### Crystals that contain yttrium: calculated band gaps

The values of band gaps below were calculated, not measured. They cover 8 crystals that contain yttrium and were obtained with PBE in VASP. These calculations start from structures already relaxed with PBEsol. No calculation was needed for the mean atomic mass. The formula gives it. Measured band gaps are usually larger than those from PBE.

| crystal | band gap (eV) | mean atomic mass (u) |
|---|---|---|
| YAl3Ga2N6 (P3m1) | 0.6 | 32.8 |
| LaYAl2O6 (P4/mmm) | 3.2 | 37.8 |
| YNbO4 (C2/c) | 3.6 | 41.0 |
| NaY2CuS4 (Cmcm) | 0.9 | 49.1 |
| CeYCo6B4 (P6/mmm) | 0.0 | 52.2 |
| Y2Nb2SeSN4 (P-6m2) | 0.0 | 53.1 |
| LaYGa2S6 (P4/mmm) | 0.0 | 56.0 |
| NaYBi6 (P4/mmm) | 0.0 | 170.7 |

Where the mean atomic mass is higher, the band gap is usually smaller. The tendency does not hold for YNbO4 and YAl3Ga2N6. YNbO4 has a higher mean atomic mass (41.0 u vs. 32.8 u). Its band gap is nonetheless larger (3.6 eV vs. 0.6 eV).